For 13 point defects in crystals that contain zinc, the change in volume per atom and distance to the site's neighbours were calculated with PW91, using SIESTA. The table collects the results.

| crystal | crystal structure | defect | change in volume (%) | mean distance to neighbours (Å) |
|---|---|---|---|---|
| ZnS | Imm2 | 12.5% P, +0.75% biaxial strain in the (110) plane | 0.40 | 2.3245 |
| RbZnF3 | cubic perovskite | Al-doped, cell of 40 atoms | 1.62 | 1.8720 |
| ZnPbO2 | P4/nmm | 12.5% Al, +2% biaxial strain in the (001) plane | -0.09 | 1.8818 |
| Zn8SeS7 | Pm | 12.5% Al | 2.12 | 2.3436 |
| Zn5Hg3Se8 | Pm | 12.5% As | -0.64 | 2.5501 |
| Zn2SiO4 | I-42d | In-doped, cell of 28 atoms | 5.33 | 2.0707 |
| Zn2HgS3 | P6_3mc | In-doped, cell of 36 atoms | 0.91 | 2.5870 |
| Li2ZnCdP2 | R3m | 25% Bi | 4.56 | 3.0036 |
| MgZn2Cd3S6 | P3m1 | Ag-doped, cell of 36 atoms | -0.53 | 2.4980 |
| CdZnS2 | P3m1 | Al-doped, cell of 36 atoms | 1.40 | 2.3801 |
| ZnHgSe2 | R3m | Al-doped, −1% biaxial strain in the (0001) plane, cell of 28 atoms | -0.47 | 2.4400 |
| Zn2SeS | Pmn2_1 | 25% As | 1.82 | 2.4467 |
| ZnCdO2 | P3m1 | Mn-doped, cell of 36 atoms | 0.47 | 2.0650 |

Li2ZnCdP2 with 25% Bi has the largest distance to the site's neighbours in the table, 3.0036 Å, and Al-doped RbZnF3 has the smallest, at 1.8720 Å. The distance to the site's neighbours does not follow the change in volume per atom in any clear way within this set. The 3 crystals that contain oxygen have a mean distance to the site's neighbours of 2.0058 Å, the others one of 2.4446 Å.